**Results for crystals that contain chlorine, effective electron mass, effective hole mass and minimum direct gap**

Here are calculated values for 15 crystals that contain chlorine, covering effective electron mass, effective hole mass and minimum direct gap, obtained with LDA using FLEUR MaX-R8.1. These calculations start from structures that had already been relaxed with PBEsol. The mean atomic mass column comes straight from the chemical formula rather than from the calculations.

| crystal | structure | mean atomic mass (u) | electron mass (mₑ) | hole mass (mₑ) | minimum direct gap (eV) |
|---|---|---|---|---|---|
| CuCl | zinc blende | 49.50 | 0.2 | 0.643 | 0.53 |
| K3BaSe2Cl | P4/mmm | 64.00 | 0.3 | 0.494 | 0.85 |
| AgCl | wurtzite | 71.66 | 0.2 | 0.670 | 0.89 |
| CsPbBrCl2 | P4/mmm | 98.18 | 0.2 | 0.159 | 1.47 |
| Cs2Pb2BrCl5 | Cmmm | 93.74 | 0.3 | 0.193 | 1.83 |
| K2TeCl6 | Fm-3m | 46.50 | 0.5 | 1.699 | 2.62 |
| PbCl2 | fluorite | 92.70 | 0.4 | 1.291 | 3.73 |
| Na4Br3Cl | Pm-3m | 45.89 | 0.3 | 0.976 | 4.03 |
| CaCl2 | fluorite | 36.99 | 0.8 | 0.885 | 4.51 |
| Cs3RbCl4 | Im-3m | 78.25 | 0.4 | 1.192 | 4.73 |
| NaCl | rock salt | 29.22 | 0.4 | 1.194 | 4.78 |
| SrCl2 | fluorite | 52.84 | 0.4 | 0.997 | 5.13 |
| BaCl2 | fluorite | 69.41 | 0.4 | 1.132 | 5.35 |
| LiCl | wurtzite | 21.20 | 0.5 | 1.263 | 5.56 |
| SrClF | P4/nmm | 47.36 | 0.5 | 1.409 | 5.58 |

Looking at the minimum direct gap, the extremes are SrClF at 5.58 eV and CuCl at 0.53 eV. As a rough rule in this table, the effective electron mass is larger for crystals whose minimum direct gap is larger, although not every pair follows it. The trend breaks for Cs3RbCl4 relative to K2TeCl6, where a larger minimum direct gap (4.73 eV rather than 2.62 eV) comes with an effective electron mass that is smaller, namely 0.4 mₑ rather than 0.5 mₑ. The series CaCl2 4.51 eV, SrCl2 5.13 eV, BaCl2 5.35 eV changes only one element, moving down a group, and the minimum direct gap increases each time.